The table lists the mean nearest-neighbour distance and electron affinity of 9 sheets that contain germanium. All values were calculated with LDA in GPAW.

```json
[
  {"crystal": "GeSnSe2", "mean nearest-neighbour distance (Å)": 2.5823, "electron affinity (eV)": 4.14},
  {"crystal": "Ge4Se3S", "mean nearest-neighbour distance (Å)": 2.4598, "electron affinity (eV)": 3.55},
  {"crystal": "Cr2SiGeTe6", "mean nearest-neighbour distance (Å)": 2.5269, "electron affinity (eV)": 4.92},
  {"crystal": "Ge2Sb2S5", "mean nearest-neighbour distance (Å)": 2.6347, "electron affinity (eV)": 5.09},
  {"crystal": "GeBi2Te2S2", "mean nearest-neighbour distance (Å)": 2.7965, "electron affinity (eV)": 5.12},
  {"crystal": "GaGeTe", "mean nearest-neighbour distance (Å)": 2.4864, "electron affinity (eV)": 4.13},
  {"crystal": "GeSnSe2S2", "mean nearest-neighbour distance (Å)": 2.4773, "electron affinity (eV)": 5.71},
  {"crystal": "GeSb2Te4", "mean nearest-neighbour distance (Å)": 2.9325, "electron affinity (eV)": 4.30},
  {"crystal": "GeSnSe4", "mean nearest-neighbour distance (Å)": 2.5704, "electron affinity (eV)": 5.71}
]
```

For these crystals, the mean nearest-neighbour distance cannot be told from the electron affinity. No clear relation is found. Of all entries, the mean nearest-neighbour distance of GeSb2Te4 is largest (2.9325 Å). That of Ge4Se3S is smallest (2.4598 Å).